### On the mean nearest-neighbour distance and density of states near the Fermi level of crystals of three elements

For 12 crystals of three elements, mean nearest-neighbour distance and density of states near the Fermi level were calculated with LDA in Quantum ESPRESSO and are tabulated below. Mean atomic masses come directly from the formulas, not from the calculations.

```
crystal                mean atomic mass (u)  mean nearest-neighbour distance (Å)  DOS within 0.2 eV of the Fermi level (states/eV per atom)
Ti2VC3 (I4/mmm)                       30.45                               2.0723                                                       0.35
ScNi2Si2 (I4/mmm)                     43.70                               2.3587                                                       0.69
Al6CoCu (P-6m2)                       35.55                               2.4105                                                       0.38
Ti2TaSi2 (P4/mbm)                     66.57                               2.4717                                                       0.43
Pd2Pt4Ge3 (Amm2)                     134.56                               2.4798                                                       0.21
CoCuW (P3_112)                       102.11                               2.4857                                                       0.93
Al3NiCu2 (P4/mmm)                     44.46                               2.4862                                                       0.21
NaFeAs (P4/nmm)                       51.25                               2.5017                                                       0.52
TaPtSi (half-Heusler)                134.71                               2.5567                                                       1.16
NbIrRu2 (P4/mmm)                     121.82                               2.7128                                                       0.89
HfAlPd2 (Heusler)                    104.58                               2.7261                                                       0.58
SnTeSe (P3m1)                        108.43                               2.8695                                                       0.49
```

Values of mean nearest-neighbour distance run from 2.0723 Å (Ti2VC3) up to 2.8695 Å (SnTeSe). Where the mean atomic mass is higher, the mean nearest-neighbour distance is usually larger too. One case against the tendency is Pd2Pt4Ge3 versus NaFeAs: mean atomic mass 134.56 u against 51.25 u, but mean nearest-neighbour distance 2.4798 Å against 2.5017 Å, so the mean nearest-neighbour distance of Pd2Pt4Ge3 is smaller.